This page collects the calculated formation energy, density and volume per atom of 9 crystals that contain germanium, obtained with PW91 in SIESTA. The mean atomic mass column is derived from the formula, not computed. Measured volumes are usually slightly smaller than those from PW91, so its densities are slightly low.

| crystal | structure | formation energy (eV/atom) | density (g/cm³) | mean atomic mass (u) | volume per atom (Å³) |
|---|---|---|---|---|---|
| Ge3SnO8 | C2 | -1.468 | 4.259 | 38.7 | 15.094 |
| GeCO4 | Cc | -1.142 | 3.286 | 24.8 | 12.519 |
| Ti3Pt3Si2Ge | P-6 | -0.885 | 10.219 | 95.3 | 15.485 |
| PdPtSiGe | Pm | -0.488 | 10.286 | 100.6 | 16.233 |
| PdPtIr2Si2Ge2 | Pm | -0.479 | 11.700 | 110.9 | 15.743 |
| Ni2Pd2SiGe3 | Pm | -0.342 | 7.995 | 72.0 | 14.960 |
| ZnGeN2 | R3m | -0.209 | 5.698 | 41.5 | 12.095 |
| Ta2SiGe | Pmm2 | -0.164 | 11.481 | 115.7 | 16.727 |
| GeBiSbTe4 | I-4m2 | -0.022 | 6.367 | 130.5 | 34.042 |

A higher density tends to go with a higher mean atomic mass. One exception is PdPtSiGe compared with GeBiSbTe4: a higher density (10.286 g/cm³ against 6.367 g/cm³), but a lower mean atomic mass (100.6 u against 130.5 u).

Although the atoms of GeBiSbTe4 are heavier, its volume per atom of 34.042 Å³ against 16.233 Å³ for PdPtSiGe more than makes up for it, so GeBiSbTe4 is the less dense of the two. The density ranges from 3.286 g/cm³ for GeCO4 to 11.700 g/cm³ for PdPtIr2Si2Ge2. The density averages 10.336 g/cm³ among the 5 crystals that contain silicon and 4.902 g/cm³ among the rest.